Calculated Debye temperature, longitudinal speed of sound, Poisson's ratio and minimum optical phonon frequency of crystals of space group Cm that contain arsenic

For 16 crystals of space group Cm that contain arsenic, the Debye temperature, longitudinal speed of sound, Poisson's ratio and minimum optical phonon frequency were calculated with PET-MAD-S 1.6 in UPET 0.3.1. The results are given in the following table.

```
crystal	elastic Debye temperature (K)	longitudinal speed of sound (km/s)	Poisson's ratio	min. optical phonon at Γ (cm⁻¹)
MgIn2As	176.52	3.3	0.36	35.0
Ga3In3SbAs5	262.99	4.2	0.27	41.0
In5SbAs3P	231.25	4.0	0.30	43.9
AlGaIn4As6	265.01	4.3	0.28	45.4
Ga6Sb3As2P	292.41	4.5	0.24	48.3
Al3GaSb3As	285.08	4.6	0.26	50.1
In6AsN5	331.23	5.1	0.33	51.0
Ga4SbAsP2	335.75	4.9	0.24	60.5
Ga5SbAs3P	322.54	4.7	0.23	63.2
AlIn2AsP2	315.95	5.0	0.28	65.5
Al5SbAs3P	376.77	5.7	0.25	69.5
Al7AsP6	512.74	7.4	0.25	91.9
TaNb3Sb2As2	356.66	5.2	0.27	95.6
Nb3AsP2	485.43	6.5	0.25	118.4
NbMoAs4	409.07	5.5	0.23	127.0
WMoAsP3	491.51	6.1	0.21	151.0
```

In general, crystals with a higher minimum optical phonon frequency also have a higher Debye temperature, although the relation is not strict. This does not hold for NbMoAs4 and Al7AsP6. The minimum optical phonon frequency is 127.0 cm⁻¹ for NbMoAs4 and 91.9 cm⁻¹ for Al7AsP6, whereas the Debye temperature is 409.07 K for NbMoAs4 and 512.74 K for Al7AsP6, so that the Debye temperature of NbMoAs4 is lower. Where only one element changes, moving down a group of the periodic table, the minimum optical phonon frequency falls at each step: Al5SbAs3P 69.5 cm⁻¹, Ga5SbAs3P 63.2 cm⁻¹, In5SbAs3P 43.9 cm⁻¹. Of the crystals in the table, WMoAsP3 has the highest minimum optical phonon frequency, at 151.0 cm⁻¹, and MgIn2As has the lowest, at 35.0 cm⁻¹.